The following data cover 18 crystals that contain molybdenum. For each crystal they give the minimum optical phonon frequency, volume per atom, shear modulus and density, calculated with PET-OMAD-S in UPET.

```
crystal            min. optical phonon at Γ (cm⁻¹)  volume per atom (Å³)  shear modulus (GPa)  density (g/cm³)
NbMo3 (R-3m)                                   162                  15.8                81.04             10.0
GaMo6As (Pm-3)                                 134                  14.8               123.85             10.1
W2MoSi6 (Immm)                                 131                  13.3               165.46              8.7
NbMo3N4 (P-3m1)                                130                  10.0               200.58              9.1
Ti2MoCN2 (P3m1)                                126                   9.6               141.11              6.7
W3MoSi8 (Cmmm)                                 123                  13.4               166.22              9.0
Ti3Mo4 (C2/m)                                  122                  15.4                50.11              8.1
HfMo5N6 (C2/m)                                 119                  10.1               187.57             10.2
TaMoN (P3m1)                                   113                  12.5               102.32             12.8
ZrW2MoN4 (P3m1)                                103                  10.4               213.16             12.2
Ta2NbMoC4 (Cm)                                 100                  10.8               156.94             11.5
VMoN2 (R-3m)                                    95                   9.2                82.41              7.9
ZrNb3Mo2N6 (P3m1)                               90                  10.6               185.46              8.4
TiMo4 (Fmmm)                                    88                  15.3                72.43              9.3
AgPtMo6 (Pm-3)                                  88                  15.3                90.60             11.9
Ta2VMoC4 (R-3m)                                 82                  10.2               161.89             11.3
TaNb2MoC2 (P3m1)                                47                  13.3                81.61             10.1
CrMoO6 (P4/mmm)                               -513                  12.6               115.86              4.0
```

The minimum optical phonon frequency ranges from -513 cm⁻¹ for CrMoO6 to 162 cm⁻¹ for NbMo3. The minimum optical phonon frequency and the shear modulus do not appear to be related in any clear way in these data. With 123 cm⁻¹ and 122 cm⁻¹, the minimum optical phonon frequencies of W3MoSi8 and Ti3Mo4 are close. Their shear moduli of 166.22 GPa and 50.11 GPa are not. Where a frequency in the table is negative, it should be read as imaginary. The structure is then not stable in this form.